Here we have calculated the lattice parameter a and minimum direct gap for 9 crystals of space group P3m1 that contain arsenic, using PBE as the method and ABINIT 10.8.3 as the program, and collected the results in a table.

\begin{tabular}{lrr}
\hline
crystal & a (Å) & minimum direct gap (eV) \\
\hline
Al3As2P & 3.9974 & 2.0 \\
Ga4As3P & 4.0098 & 0.4 \\
Ga5InAsP5 & 3.9756 & 0.7 \\
Ga2AsP & 3.9676 & 0.7 \\
Al2GaAs3 & 4.0561 & 0.9 \\
Al5GaAs6 & 4.0541 & 1.2 \\
AlGaSbAs & 4.2209 & 0.2 \\
GaAlAs2 & 4.0468 & 0.8 \\
AlBAs2 & 3.6981 & 0.2 \\
\hline
\end{tabular}

Knowing the lattice parameter a of a crystal in this table does not tell us much about its minimum direct gap, since the two show no clear relation here. Looking only at the lattice parameter a, we could hardly tell Al3As2P (3.9974 Å) from Ga4As3P (4.0098 Å). Their minimum direct gap, on the other hand, is clearly different, with 2.0 eV and 0.4 eV. If we sort the table by lattice parameter a, AlGaSbAs comes out on top with 4.2209 Å, and AlBAs2 sits at the bottom with 3.6981 Å.